Mean nearest-neighbour distance and shear modulus in a set of crystals that contain niobium

Below are the mean nearest-neighbour distance and shear modulus of 6 crystals that contain niobium. We calculated them with r2SCAN, using the unnamed code.

```
crystal	structure	mean nearest-neighbour distance (Å)	shear modulus (GPa)
NbMo	P4/nmm	2.7664	80.4
Nb3Sb	Pm-3n	2.7182	86.0
TaNbMoC2	R3m	2.1586	148.5
Mg2NbO3	P-3m1	2.0959	133.7
NbWC	Pmn2_1	2.1318	158.0
Nb3Ni	Pm-3n	2.6097	84.3
```

On the whole, a crystal with a larger mean nearest-neighbour distance has a lower shear modulus. This is a tendency, not a law. Nb3Sb is an exception. Its mean nearest-neighbour distance is larger than that of Nb3Ni (2.7182 Å against 2.6097 Å). Yet its shear modulus is higher: 86.0 GPa against 84.3 GPa.